Tabulated are calculated volume per atom and density (PBE, VASP 6.6.1) for 6 crystals of space group Pmm2. The column of mean atomic mass follows directly from each formula.

```
crystal  mean atomic mass (u)  volume per atom (Å³)  density (g/cm³)
CsMg3                    51.5                  37.9            2.255
KNd2Sb3                 115.5                  37.9            5.065
In2SbAs                 106.6                  28.2            6.273
Be2S3                    22.8                  20.2            1.874
MgO                      20.2                  14.2            2.358
ZrSn3O8                  47.9                  11.9            6.713
```

Where the mean atomic mass is higher, the volume per atom is usually larger too. One departure: In2SbAs exceeds CsMg3 in mean atomic mass (106.6 u against 51.5 u), while its volume per atom of 28.2 Å³ is smaller than the 37.9 Å³ of CsMg3.